# Data for crystals that contain germanium: calculated minimum direct gaps

This table collects calculated minimum direct gaps for 6 crystals that contain germanium. The method throughout is PBE, and the program is Quantum ESPRESSO. Before these calculations, the structures had been relaxed with another method, rVV10. The mean atomic mass needs no calculation of this kind, since it is fixed by the formula of each crystal.

| crystal | structure | minimum direct gap (eV) | mean atomic mass (u) |
|---|---|---|---|
| In2Ge2O5 | P-3m1 | 0.40 | 50.54 |
| GeBi3SbSe7 | P3m1 | 0.22 | 114.51 |
| Sc3GeSbSe7 | P3m1 | 0.91 | 73.50 |
| Lu2Ge2O5 | P-3m1 | 0.93 | 63.91 |
| In3GeSbSe7 | P3m1 | 0.51 | 90.97 |
| Ge2Sb2Te5 | P-3m1 | 0.35 | 114.09 |

Broadly, the minimum direct gap moves against the mean atomic mass: a higher mean atomic mass mostly goes with a smaller minimum direct gap. One exception is Sc3GeSbSe7. Its mean atomic mass is higher than that of In2Ge2O5 (73.50 u against 50.54 u), yet its minimum direct gap is larger (0.91 eV against 0.40 eV). The minimum direct gap ranges from 0.22 eV for GeBi3SbSe7 to 0.93 eV for Lu2Ge2O5.